### A table of elastic constant C11 and refractive index for crystals of three elements

For each of 8 crystals of three elements, we calculated the elastic constant C11 and refractive index with r2SCAN, using the unnamed code, and the results are collected in the table below.

```
crystal          C11 (GPa)  long-wavelength refractive index
MgSiAs2 (I-42d)        106                             2.948
AlGa2P3 (I-4m2)        173                             2.941
AlCuSe2 (I-42d)         98                             2.637
ScGaO3 (R-3c)          323                             2.127
Al3GaO6 (R-3)          461                             1.776
AlBO3 (R-3c)           535                             1.743
K4I3Cl (Im-3m)          38                             1.707
ThK2F6 (P-62m)          74                             1.503
```

The refractive index is highest for MgSiAs2 (2.948) and lowest for ThK2F6 (1.503). There is no obvious tendency connecting refractive index and elastic constant C11 in this table, so one cannot be used to guess the other.